**Computed Drude plasma energy, product of resistivity and mean free path and density of states near the Fermi level for elemental crystals**

We calculated the Drude plasma energy, product of resistivity and mean free path and density of states near the Fermi level of 7 elemental crystals with PBE in Elk 10.4.9 and list the results below. The calculations rest on structures relaxed earlier with PBEsol.

```
crystal  structure  Drude plasma energy (eV)  resistivity × mean free path (×10⁻¹⁶ Ω m²)  DOS within 0.2 eV of the Fermi level (states/eV per atom)
Ir             fcc                    10.741                                       3.668                                                      0.902
Pd             fcc                     7.422                                       4.130                                                      2.115
Cr             bcc                     7.330                                       5.744                                                      0.676
In          I4/mmm                    10.776                                       6.894                                                      0.439
Li            R-3m                     6.508                                       9.626                                                      0.495
Na             bcc                     6.045                                      13.948                                                      0.451
Ba             bcc                     3.065                                      22.414                                                      1.238
```

The product of resistivity and mean free path ranges from 3.668 ×10⁻¹⁶ Ω m² for Ir to 22.414 ×10⁻¹⁶ Ω m² for Ba. The product of resistivity and mean free path broadly decreases as the Drude plasma energy increases across the table. One departure from this trend concerns In and Pd. Although the Drude plasma energy of In is higher (10.776 eV versus 7.422 eV), its product of resistivity and mean free path is larger (6.894 ×10⁻¹⁶ Ω m² versus 4.130 ×10⁻¹⁶ Ω m²).